## Computed lattice parameter a and band gap of selected crystals of space group P3m1 that contain sulfur

The table below lists the lattice parameter a and band gap of 10 crystals of space group P3m1 that contain sulfur. All values were calculated with PBE+D3 in VASP.

| crystal | a (Å) | band gap (eV) |
|---|---|---|
| Cd3Hg3Se5S | 4.312 | 0.000 |
| Cd3Sn3Se5S | 4.266 | 0.454 |
| In4TeSe2S | 4.108 | 0.228 |
| In4Se3S | 4.024 | 0.378 |
| Ga4Te2SeS | 3.932 | 0.221 |
| Be3Cd3Se5S | 3.905 | 0.962 |
| Zn2SeS | 3.899 | 1.524 |
| Al4Te2SeS | 3.890 | 1.016 |
| Ga4TeSe2S | 3.840 | 0.596 |
| Al4Se3S | 3.711 | 1.211 |

Crystals with a larger band gap mostly have a smaller lattice parameter a, though this is a tendency and not a strict rule. Compare Cd3Sn3Se5S with Ga4Te2SeS. Although Cd3Sn3Se5S has the larger band gap (0.454 eV versus 0.221 eV), its lattice parameter a of 4.266 Å is larger than the 3.932 Å of Ga4Te2SeS. Cd3Hg3Se5S has the largest lattice parameter a in the table (4.312 Å), and Al4Se3S the smallest (3.711 Å). The mean lattice parameter a is 4.161 Å for the 3 crystals that contain cadmium and 3.915 Å for all others.